The table below lists lattice parameter c and Young's modulus for 7 crystals of space group P2, calculated with PBE in the unnamed code.

\begin{tabular}{lrr}
\hline
crystal & c (Å) & Young's modulus (GPa) \\
\hline
Sc2TaNbO8 & 5.137 & 179.83 \\
LuScTaNbO8 & 5.198 & 157.60 \\
Hf2TiSnO8 & 5.946 & 127.84 \\
LuYTa2O8 & 5.294 & 127.26 \\
Lu2TaNbO8 & 5.250 & 111.95 \\
ZrHfTi2S8 & 6.219 & 95.46 \\
Al2Ga2SbAs2P & 5.805 & 95.12 \\
\hline
\end{tabular}

Young's modulus ranges from 95.12 GPa for Al2Ga2SbAs2P to 179.83 GPa for Sc2TaNbO8. In most cases, the crystal with the higher Young's modulus has the smaller lattice parameter c. The tendency breaks for Hf2TiSnO8 and Lu2TaNbO8. Although the Young's modulus of Hf2TiSnO8 (127.84 GPa) is higher than that of Lu2TaNbO8 (111.95 GPa), the lattice parameter c of Hf2TiSnO8 (5.946 Å) is larger than that of Lu2TaNbO8 (5.250 Å).